# A computational survey of minimum direct gaps in crystals of space group Cm

I calculated the minimum direct gaps of 12 crystals of space group Cm with HSE06 in VASP and list the results in the table below. Before these calculations, I relaxed the crystal structures with a different method, LDA. The column of mean atomic masses reflects only the composition given by each formula, not the calculations.

| crystal | mean atomic mass (u) | minimum direct gap (eV) |
|---|---|---|
| Ge5Te4S | 90.6 | 0.611 |
| Cs2Pb2Br3Cl3 | 102.6 | 2.252 |
| Cs2Ge2Br3Cl3 | 75.7 | 0.725 |
| ScInN2 | 46.9 | 2.565 |
| Cs2Sn2Br3Cl3 | 84.9 | 0.377 |
| AlIn3N4 | 53.4 | 1.554 |
| ScGa2PO7 | 29.8 | 6.133 |
| Cd4Se3S | 89.8 | 1.833 |
| Bi3SbTe5Se | 146.6 | 0.386 |
| ScGaN2 | 35.7 | 3.283 |
| In3BN4 | 51.4 | 1.046 |
| Zn4Se3S | 66.3 | 2.857 |

The minimum direct gap ranges from 0.377 eV for Cs2Sn2Br3Cl3 to 6.133 eV for ScGa2PO7. I observe a tendency for the minimum direct gap to decrease as the mean atomic mass increases, with some exceptions. Compare Cs2Pb2Br3Cl3 and Cs2Ge2Br3Cl3. The mean atomic mass of Cs2Pb2Br3Cl3 is higher (102.6 u against 75.7 u), but its minimum direct gap is larger (2.252 eV against 0.725 eV), contrary to the tendency. I find another exception in Ge5Te4S and Cs2Sn2Br3Cl3. With 90.6 u against 84.9 u, Ge5Te4S has the higher mean atomic mass, but its minimum direct gap is larger than that of Cs2Sn2Br3Cl3, at 0.611 eV compared with 0.377 eV.